This table summarizes minimum direct gaps of 16 crystals that contain sulfur, as computed at the vdW-DF2 level with SIESTA. The structures used here come from relaxations with r2SCAN+D3(BJ). The mean atomic mass is not a calculated result but follows from the formula.

```
crystal     structure  minimum direct gap (eV)  mean atomic mass (u)
TiSnSeS3         P3m1                    0.222                  57.0
Mo2TeS3          P3m1                    0.810                  69.3
Nb2S5            Pmmn                    0.843                  49.4
ZrPtS4           P2/m                    0.959                  69.1
ZrHf4Se8S2       P3m1                    1.040                 100.1
Hf4PtSe8S2       P3m1                    1.082                 107.0
ZnGa2S4          R-3m                    1.229                  47.6
ZrSnSeS3         P3m1                    1.234                  64.2
Ga2SeS           Imm2                    1.273                  62.6
HfSnSeS3         P3m1                    1.289                  78.7
WMoTe2S2           Cm                    1.300                  99.9
W2Mo2SeS7          Pm                    1.468                  71.9
W2MoSe3S3          Cm                    1.482                  88.5
ZnGa2S4         I-42m                    2.072                  47.6
ZnGa2S4           I-4                    2.541                  47.6
H3C4S          P2_1/c                    2.587                  10.4
```

With 2.587 eV, the minimum direct gap of H3C4S is the largest in the set. At the other end, TiSnSeS3 has 0.222 eV. The tabulated values show no consistent link between minimum direct gap and mean atomic mass.